# Point defects in crystals that contain lanthanum: distance to the site's neighbours and substitution energy

The table below lists 19 point defects in crystals that contain lanthanum with their distance to the site's neighbours and substitution energy, all calculated with SevenNet-0 in SevenNet.

```json
[
  {"crystal": "LaYGeO5", "crystal structure": "Pc", "defect": "N-doped, cell of 32 atoms", "mean distance to neighbours (Å)": 1.7915, "substitution energy (eV)": 4.8},
  {"crystal": "SrLaGaO4", "crystal structure": "I4mm", "defect": "Si-doped, cell of 35 atoms", "mean distance to neighbours (Å)": 1.8344, "substitution energy (eV)": -1.7},
  {"crystal": "LaLuTa2O8", "crystal structure": "C2", "defect": "Nb-doped, cell of 24 atoms", "mean distance to neighbours (Å)": 1.9178, "substitution energy (eV)": 1.0},
  {"crystal": "LaSc2RuO6", "crystal structure": "R3", "defect": "Al-doped, cell of 40 atoms", "mean distance to neighbours (Å)": 1.9956, "substitution energy (eV)": -5.6},
  {"crystal": "KLaRu2O6", "crystal structure": "Amm2", "defect": "Ta-doped, cell of 30 atoms", "mean distance to neighbours (Å)": 2.0167, "substitution energy (eV)": -6.4},
  {"crystal": "Ba2LaTaCu2O8", "crystal structure": "P4/mmm", "defect": "F-doped, cell of 28 atoms", "mean distance to neighbours (Å)": 2.1218, "substitution energy (eV)": -0.9},
  {"crystal": "La2Ti2O7", "crystal structure": "Fd-3m", "defect": "Ce-doped, cell of 44 atoms", "mean distance to neighbours (Å)": 2.1881, "substitution energy (eV)": 0.1},
  {"crystal": "LaNiBN", "crystal structure": "P4/nmm", "defect": "Zn-doped, cell of 32 atoms", "mean distance to neighbours (Å)": 2.2322, "substitution energy (eV)": 0.5},
  {"crystal": "LaLuO3", "crystal structure": "P3m1", "defect": "Ca-doped, cell of 30 atoms", "mean distance to neighbours (Å)": 2.3285, "substitution energy (eV)": 2.9},
  {"crystal": "La2Al7Cu", "crystal structure": "P4mm", "defect": "Fe-doped, cell of 40 atoms", "mean distance to neighbours (Å)": 2.3504, "substitution energy (eV)": 0.3},
  {"crystal": "LaRu4P12", "crystal structure": "Im-3", "defect": "Ir-doped, cell of 34 atoms", "mean distance to neighbours (Å)": 2.3894, "substitution energy (eV)": -0.2},
  {"crystal": "LaCuSO", "crystal structure": "P4/nmm", "defect": "As-doped, cell of 32 atoms", "mean distance to neighbours (Å)": 2.4099, "substitution energy (eV)": 1.3},
  {"crystal": "LaRu2Si2", "crystal structure": "I4/mmm", "defect": "Ni-doped, cell of 25 atoms", "mean distance to neighbours (Å)": 2.4678, "substitution energy (eV)": 2.2},
  {"crystal": "LaO", "crystal structure": "rock salt", "defect": "N-doped, cell of 32 atoms", "mean distance to neighbours (Å)": 2.5042, "substitution energy (eV)": 2.5},
  {"crystal": "LaCu2Si2", "crystal structure": "I4/mmm", "defect": "Ge-doped, cell of 25 atoms", "mean distance to neighbours (Å)": 2.5200, "substitution energy (eV)": 0.1},
  {"crystal": "LaAl3Au", "crystal structure": "I4mm", "defect": "Zn-doped, cell of 25 atoms", "mean distance to neighbours (Å)": 2.6570, "substitution energy (eV)": 0.3},
  {"crystal": "LaRuSi", "crystal structure": "P4/nmm", "defect": "Sb-doped, cell of 24 atoms", "mean distance to neighbours (Å)": 2.7048, "substitution energy (eV)": 0.1},
  {"crystal": "LaMnSi2", "crystal structure": "Cmcm", "defect": "Gd-doped, −1% biaxial strain in the (010) plane, cell of 32 atoms", "mean distance to neighbours (Å)": 3.1650, "substitution energy (eV)": -0.1},
  {"crystal": "LaCl3", "crystal structure": "P6_3/m", "defect": "Se-doped, cell of 24 atoms", "mean distance to neighbours (Å)": 3.3573, "substitution energy (eV)": 2.4}
]
```

The distance to the site's neighbours ranges from 1.7915 Å for N-doped LaYGeO5 up to 3.3573 Å for Se-doped LaCl3. Sorting by substitution energy does not put the distance to the site's neighbours in any recognizable order. The 10 crystals that contain oxygen have a mean distance to the site's neighbours of 2.1109 Å, against 2.6493 Å for the rest.

Defects are taken as neutral, and atoms removed or added are exchanged with the pure elements.